### Calculated mean nearest-neighbour distance and formation energy for crystals of space group Cmmm

The table below lists the mean nearest-neighbour distance and formation energy of 9 crystals of space group Cmmm, calculated with HSE06 in the unnamed code.

| crystal | mean nearest-neighbour distance (Å) | formation energy (eV/atom) |
|---|---|---|
| Sc4AlInN6 | 2.16 | -1.48 |
| Ta2O5 | 1.93 | -2.94 |
| ThLaPt4Si4 | 2.60 | -1.17 |
| ZrTi2O | 2.13 | -1.51 |
| LuWO4 | 1.99 | -2.60 |
| ScWO4 | 1.96 | -2.67 |
| ZrTi2N | 2.11 | -1.10 |
| LaWO4 | 2.02 | -2.48 |
| ZrTi2C | 2.15 | -0.51 |

The highest formation energy in the table belongs to ZrTi2C (-0.51 eV/atom), whereas the lowest formation energy is found for Ta2O5 (-2.94 eV/atom). As a rule, though not without exceptions, a higher formation energy is accompanied by a larger mean nearest-neighbour distance. The trend does not hold for all pairs. The formation energy of ZrTi2N is higher than that of Sc4AlInN6 (-1.10 eV/atom against -1.48 eV/atom), but its mean nearest-neighbour distance is smaller (2.11 Å against 2.16 Å).